# Calculated formation energy, mean nearest-neighbour distance and effective hole mass of crystals that contain bismuth

The table lists formation energy, mean nearest-neighbour distance and effective hole mass for 11 crystals that contain bismuth. All values were calculated with WC in SIESTA.

```
crystal     structure  formation energy (eV/atom)  mean nearest-neighbour distance (Å)  hole mass (mₑ)
NaBiO2           R-3m                       -1.38                                2.458           2.422
KBiO2            R-3m                       -1.42                                2.524           2.246
ScGa2BiO6          R3                       -2.13                                2.014           2.007
GaIn2BiO6          R3                       -1.55                                2.090           1.927
ScAlGaBiO6         R3                       -2.43                                1.989           1.639
RbBiO2           R-3m                       -1.39                                2.558           1.621
ScAl2BiO6          R3                       -2.75                                1.962           1.569
GaBi3O6            R3                       -1.30                                2.136           1.449
K4CdBi2          R-3m                       -0.38                                3.244           1.214
LiBiO2           R-3m                       -1.40                                2.367           1.124
LiBeBi         P4/nmm                       -0.04                                2.715           0.145
```

The formation energy is highest for LiBeBi (-0.04 eV/atom) and lowest for ScAl2BiO6 (-2.75 eV/atom). Crystals with a larger mean nearest-neighbour distance mostly have a higher formation energy too. Not every pair fits. For KBiO2 the mean nearest-neighbour distance is 2.524 Å, for GaBi3O6 it is 2.136 Å, so KBiO2 has the larger mean nearest-neighbour distance. Its formation energy, -1.42 eV/atom, is still lower than that of GaBi3O6, -1.30 eV/atom. Averaged over the 3 crystals that contain scandium, the formation energy is -2.44 eV/atom. For the others it is -1.11 eV/atom.